We calculated the shear modulus, elastic constant C13, transverse speed of sound and bulk modulus for 12 crystals that contain gallium with MACE-MPA-0 in MACE, and the results are listed below.

| crystal | structure | shear modulus (GPa) | C13 (GPa) | transverse speed of sound (km/s) | bulk modulus (GPa) |
|---|---|---|---|---|---|
| Ca2GaAgTe4 | I-42m | 5.9 | 27.48 | 1.19 | 30.2 |
| Ga4InSb4P | I-4 | 25.6 | 39.04 | 2.20 | 49.3 |
| Ga2In3AsN4 | R3m | 41.2 | 61.46 | 2.58 | 96.6 |
| LiGa4Fe6 | R-3m | 49.9 | 49.65 | 2.67 | 112.3 |
| AlGa3Ag4O8 | P-3m1 | 58.7 | 67.61 | 2.96 | 143.3 |
| Ga3In5N8 | P-4 | 58.8 | 104.18 | 3.01 | 127.7 |
| Mn2GaCo4Sn | R-3m | 79.8 | 78.07 | 3.02 | 164.7 |
| AlGaS3 | R32 | 33.6 | 52.98 | 3.09 | 91.1 |
| ScAlGaBiO6 | R3 | 67.5 | 70.02 | 3.21 | 139.5 |
| YScGa2O6 | R3 | 66.4 | 104.52 | 3.55 | 161.6 |
| YSc2Ga2N5 | R3m | 81.2 | 88.10 | 3.78 | 179.5 |
| MgScGaO4 | R3m | 63.5 | 104.90 | 3.91 | 153.2 |

Crystals with a higher elastic constant C13 mostly have a higher transverse speed of sound as well. Ga3In5N8 and ScAlGaBiO6 go against this. With 104.18 GPa, Ga3In5N8 has the higher elastic constant C13 (for ScAlGaBiO6 it is 70.02 GPa), but the transverse speed of sound of Ga3In5N8, 3.01 km/s, is lower than that of ScAlGaBiO6, 3.21 km/s. AlGa3Ag4O8 and AlGaS3 are another exception: AlGa3Ag4O8 has the higher elastic constant C13 (67.61 GPa against 52.98 GPa), yet its transverse speed of sound is lower than that of AlGaS3 (2.96 km/s against 3.09 km/s). We can split the table into two groups: 4 crystals that contain scandium, with a mean elastic constant C13 of 91.88 GPa, and the rest, with a mean of 60.06 GPa.